# Mean nearest-neighbour distance and density for a set of crystals of space group Pm-3m

We calculated the mean nearest-neighbour distance and density for 11 crystals of space group Pm-3m and collected the results in the table below. The method was rSCAN, and the program was GPAW. The column with the mean atomic mass was taken from the formulas, not from the calculations.

| crystal | mean nearest-neighbour distance (Å) | density (g/cm³) | mean atomic mass (u) |
|---|---|---|---|
| LaAl6 | 2.6797 | 2.27 | 43.0 |
| Na4Br3Cl | 2.9327 | 3.02 | 45.9 |
| S | 2.5683 | 3.14 | 32.1 |
| Mg3AsN | 2.2757 | 3.62 | 32.4 |
| YC6 | 1.5298 | 4.10 | 23.0 |
| YGa6 | 2.5706 | 4.16 | 72.5 |
| Mg3SbN | 2.3516 | 4.23 | 41.7 |
| Sr3PbO | 2.7999 | 5.84 | 97.2 |
| Se | 2.8123 | 5.90 | 79.0 |
| As | 2.7138 | 6.22 | 74.9 |
| Sb | 3.0933 | 6.83 | 121.8 |

- Of all the crystals, Sb had the largest mean nearest-neighbour distance (3.0933 Å), while YC6 had the smallest (1.5298 Å).
- Next we compared the mean nearest-neighbour distance with the mean atomic mass. Crystals with a larger mean nearest-neighbour distance mostly had a higher mean atomic mass as well, though not in every case.
- Not all crystals followed this. Compared with Sr3PbO, Na4Br3Cl had a larger mean nearest-neighbour distance, 2.9327 Å against 2.7999 Å, and still a lower mean atomic mass, 45.9 u against 97.2 u.
- The mean nearest-neighbour distance alone did not fix the mean atomic mass. For example, S (2.5683 Å) and YGa6 (2.5706 Å) were very close in mean nearest-neighbour distance, but their mean atomic mass values, 32.1 u and 72.5 u, were clearly apart.